Each row is one of 9 point defects in crystals that contain selenium, with its defect formation energy and outward shift of the neighbours as calculated with PET-MAD-S 1.6 in UPET 0.3.1.

<table>
<tr><th>crystal</th><th>crystal structure</th><th>defect</th><th>defect formation energy (eV)</th><th>mean outward shift of neighbours (Å)</th></tr>
<tr><td>Pt3Se5S</td><td>–</td><td>Pt vacancy (next to 2 S and 4 Se), sheet, cell of 26 atoms</td><td>3.51</td><td>-0.318</td></tr>
<tr><td>TaMoSe4</td><td>–</td><td>Se vacancy (next to 2 Mo and 1 Ta), sheet, cell of 35 atoms</td><td>3.13</td><td>0.047</td></tr>
<tr><td>TaSeS</td><td>–</td><td>S vacancy, sheet, cell of 35 atoms</td><td>3.00</td><td>0.277</td></tr>
<tr><td>SnPb4Se5</td><td>R-3m</td><td>Se vacancy (site 1 of 3), cell of 29 atoms</td><td>2.50</td><td>-0.038</td></tr>
<tr><td>BiSbSe3</td><td>–</td><td>Se vacancy (next to 3 Bi and 3 Sb), sheet, cell of 34 atoms</td><td>1.98</td><td>-0.104</td></tr>
<tr><td>Cu3Se2</td><td>P-42_1m</td><td>Se vacancy, cell of 29 atoms</td><td>1.72</td><td>0.243</td></tr>
<tr><td>GeSnSe4</td><td>–</td><td>Ge vacancy, sheet, cell of 35 atoms</td><td>1.67</td><td>-0.300</td></tr>
<tr><td>CuSe2</td><td>Pa-3</td><td>Se vacancy, cell of 23 atoms</td><td>0.97</td><td>0.104</td></tr>
<tr><td>Zn2HgTe2Se</td><td>P3m1</td><td>Zn-on-Hg antisite, cell of 24 atoms</td><td>-1.09</td><td>-0.159</td></tr>
</table>

Of all the crystals here, the Pt vacancy in Pt3Se5S gives the highest defect formation energy, 3.51 eV, and the Zn-on-Hg antisite in Zn2HgTe2Se the lowest defect formation energy, -1.09 eV. There is no obvious connection in this table between the outward shift of the neighbours of a crystal and its defect formation energy.

Every defect is neutral. Its energy is for atoms exchanged with the pure elements.